The table below lists the ionisation energy, electron affinity, surface energy and minimum direct gap of 14 films with (010) faces, all of which I calculated with PBEsol in VASP 6.6.1.

| crystal | crystal structure | film | ionisation energy (eV) | electron affinity (eV) | surface energy (J/m²) | minimum direct gap (eV) |
|---|---|---|---|---|---|---|
| Sr3P4(010) | Fdd2 | 12.9 Å | 3.306 | 2.4 | 0.60 | 0.91 |
| Mg2Be4P3N(010) | Cm | 3.5 Å | 5.374 | 3.0 | 0.64 | 2.43 |
| SrCl2(010) | Pnnm | 10.0 Å | 7.516 | 2.5 | 0.26 | 5.06 |
| Li3AuS2(010) | Ibam | 16.9 Å | 4.092 | 2.1 | 0.56 | 1.97 |
| Li2NbSbO6(010) | Amm2 | 6.6 Å | 7.835 | 5.6 | 0.09 | 2.27 |
| Zn5TeSe3S(010) | Imm2 | 6.0 Å | 5.238 | 3.7 | 0.42 | 1.51 |
| Cu2SiSeS2(010) | Imm2 | 16.5 Å | 4.582 | 4.2 | 0.37 | 0.41 |
| GeSe2(010) | Fdd2 | 15.7 Å | 5.824 | 4.5 | 0.28 | 1.33 |
| Al2SiGeO7(010) | Cm | 7.9 Å | 7.415 | 4.6 | 1.68 | 2.94 |
| AgBi2S3Br(010) | P2_1/m | 4.0 Å | 5.409 | 4.0 | 0.25 | 1.46 |
| Sc2TiSiO7(010) | Cm | 8.7 Å | 6.416 | 2.5 | 1.27 | 3.89 |
| AlAgSeS(010) | Cc | 8.2 Å | 5.774 | 4.0 | 0.44 | 1.92 |
| AlGaS3(010) | Cc | 12.8 Å | 6.438 | 4.3 | 0.51 | 2.14 |
| Zn2CdHgS4(010) | Cm | 7.9 Å | 6.013 | 4.2 | 0.30 | 1.79 |

When I compared the minimum direct gap with the ionisation energy, a larger minimum direct gap was most of the time linked to a higher ionisation energy. I noticed at least one case that does not fit. With 1.97 eV, the minimum direct gap of Li3AuS2(010) is larger than the 1.33 eV of GeSe2(010), but the ionisation energy of Li3AuS2(010) is lower, at 4.092 eV against 5.824 eV. Likewise, Mg2Be4P3N(010) has a larger minimum direct gap than Zn2CdHgS4(010) (2.43 eV and 1.79 eV), while the ionisation energy I calculated for Mg2Be4P3N(010), 5.374 eV, is lower than the 6.013 eV I got for Zn2CdHgS4(010). The minimum direct gap ranges from 0.41 eV for Cu2SiSeS2(010) to 5.06 eV for SrCl2(010). The mean minimum direct gap is 1.29 eV among the 4 crystals that contain selenium and 2.49 eV among those that do not.